## Computed maximum atomic spin moment, formation energy and volume per atom for a set of crystals that contain vanadium

We calculated the maximum atomic spin moment, formation energy and volume per atom of 16 crystals that contain vanadium at the PBE level with VASP 6.6.1. The values are listed in the table below. We note that the mean atomic mass follows from the composition and was not computed.

```
crystal     structure  max. spin moment of an atom (μB)  mean atomic mass (u)  formation energy (eV/atom)  volume per atom (Å³)
VCdAg4         Cmc2_1                               2.7                 99.14                        0.27                 18.61
Ta3VSe10         Pmm2                               1.3                 98.82                       -0.34                 25.98
Zr2VPd3Si3       Amm2                               1.0                 70.77                       -0.80                 15.85
La2VCo16          R3m                               1.5                 66.93                       -0.05                 13.17
HfVCo4Si4        Cmmm                               1.0                 57.75                       -0.55                 12.97
V10Si3Ge3        Fmm2                               0.0                 50.72                       -0.46                 13.52
V6Fe16Si7       Fm-3m                               1.4                 48.13                       -0.31                 11.67
VNiP             Pnma                               0.0                 46.87                       -0.77                 11.66
VFe2Si2          Pbcm                               1.5                 43.76                       -0.45                 11.92
Sc2VSi2          C2/m                               0.0                 39.40                       -0.65                 17.68
TiNbVO6            Cm                               1.6                 31.97                       -2.65                 11.73
Ti2VMoO8         Cmm2                               1.4                 30.88                       -2.56                 10.79
Ti2NbVO8         C2/m                               1.6                 30.63                       -2.78                 10.92
TiVO4            Pmmm                               1.0                 27.13                       -2.68                 10.37
Li2VGaO4         P2/m                               1.8                 24.82                       -2.08                  9.19
NaLiVO2            Cm                               1.8                 22.57                       -1.71                 12.50
```

Ta3VSe10 shows the largest volume per atom of all entries, 25.98 Å³. At the other end of the range lies Li2VGaO4, with 9.19 Å³. The mean atomic mass and the volume per atom are positively correlated in this set, in that a higher mean atomic mass usually goes together with a larger volume per atom. HfVCo4Si4 and Sc2VSi2 provide a counterexample. The mean atomic mass of HfVCo4Si4 is higher (57.75 u against 39.40 u), but the volume per atom of HfVCo4Si4 is smaller (12.97 Å³ against 17.68 Å³). Averaged over the 6 crystals that contain oxygen, the volume per atom is 10.92 Å³. For the other crystals the average is 15.30 Å³. Although the mean atomic mass is nearly identical for VCdAg4 (99.14 u) and Ta3VSe10 (98.82 u), their volumes per atom differ markedly, at 18.61 Å³ and 25.98 Å³.